**Calculated maximum shift of a host atom, outward shift of the neighbours and defect formation energy of magnesium vacancies**

We report the calculated maximum shift of a host atom, outward shift of the neighbours and defect formation energy of 8 magnesium vacancies. All values come from SevenNet-0+D3(BJ) runs in SevenNet.

| crystal | crystal structure | defect | max. shift of a host atom (Å) | mean outward shift of neighbours (Å) | defect formation energy (eV) |
|---|---|---|---|---|---|
| Mg2Pd3O8 | P6_3mc | Mg vacancy (6-fold site), cell of 25 atoms | 1.2 | 0.0 | 6.664 |
| Mg4HfTiO8 | P222_1 | Mg vacancy (site 2 of 3), cell of 27 atoms | 0.4 | 0.2 | 8.266 |
| Mg3Zn4O7 | R3m | Mg vacancy (site 2 of 3), cell of 41 atoms | 0.3 | 0.3 | 8.459 |
| MgTe | wurtzite | Mg vacancy, cell of 35 atoms | 0.3 | −0.3 | 2.198 |
| Mg3ZnF8 | Pmmm | Mg vacancy (site 3 of 3), cell of 35 atoms | 0.2 | 0.2 | 11.951 |
| Mg5ZnO6 | C2/m | Mg vacancy (site 2 of 3), cell of 35 atoms | 0.2 | 0.1 | 7.648 |
| MgZnO2 | P3m1 | Mg vacancy (site 1 of 3), cell of 47 atoms | 0.1 | 0.1 | 6.981 |
| MgSiO3 | R3c | Mg vacancy, cell of 39 atoms | 0.1 | 0.1 | 7.844 |

The Mg vacancy in Mg3ZnF8 has the highest defect formation energy in the table at 11.951 eV, while the Mg vacancy in MgTe has the lowest at 2.198 eV. A higher defect formation energy mostly goes with a larger outward shift of the neighbours. The trend does not hold for the Mg vacancy in Mg3ZnF8 and the Mg vacancy in Mg3Zn4O7. Although the defect formation energy of the Mg vacancy in Mg3ZnF8 is higher (11.951 eV versus 8.459 eV), its outward shift of the neighbours, 0.2 Å, is smaller than that of the Mg vacancy in Mg3Zn4O7, 0.3 Å. A mean defect formation energy of 8.760 eV is found for the 4 crystals that contain zinc, against 6.243 eV for all others.

All defects are neutral, and their energies refer to atoms exchanged with the pure elements.